# Crystals of three elements: band gap and effective hole mass

For 10 crystals of three elements, the band gap and effective hole mass are given in the following table. The values were obtained from calculations with PBE in CP2K. Unlike the other values, the mean atomic mass is not a calculated result. It is taken from the formula.

| crystal | structure | mean atomic mass (u) | band gap (eV) | hole mass (mₑ) |
|---|---|---|---|---|
| AlInAs2 | Pmn2_1 | 73 | 0.35 | 0.084 |
| SrCaH4 | P4/mmm | 22 | 0.40 | 0.307 |
| Mg2PbSe3 | P-3m1 | 82 | 0.94 | 0.305 |
| HfSi4C5 | R3m | 35 | 1.09 | 0.780 |
| NbVO5 | Pmc2_1 | 32 | 1.49 | 3.686 |
| LiAgH2 | Pmn2_1 | 29 | 1.79 | 0.397 |
| La2ZnO4 | Cmce | 58 | 2.13 | 0.749 |
| YNbO4 | I4_1md | 41 | 2.75 | 2.010 |
| KNO3 | R3m | 20 | 2.92 | 3.816 |
| SrCa2F6 | P-3m1 | 31 | 6.83 | 2.626 |

Of all crystals in the table, KNO3 has the largest effective hole mass, 3.816 mₑ, while AlInAs2 has the smallest effective hole mass, 0.084 mₑ. When the crystals are compared in pairs, the one with the larger effective hole mass usually also has the larger band gap. Not all crystals follow the trend, as HfSi4C5 and LiAgH2 show. The effective hole mass is larger for HfSi4C5 (0.780 mₑ versus 0.397 mₑ), but the band gap of HfSi4C5, 1.09 eV, is smaller than that of LiAgH2, 1.79 eV. For the 4 crystals that contain oxygen, the effective hole mass averages 2.565 mₑ. The remaining crystals average 0.750 mₑ.

It should be remembered that PBE usually gives band gaps that are smaller than the measured values.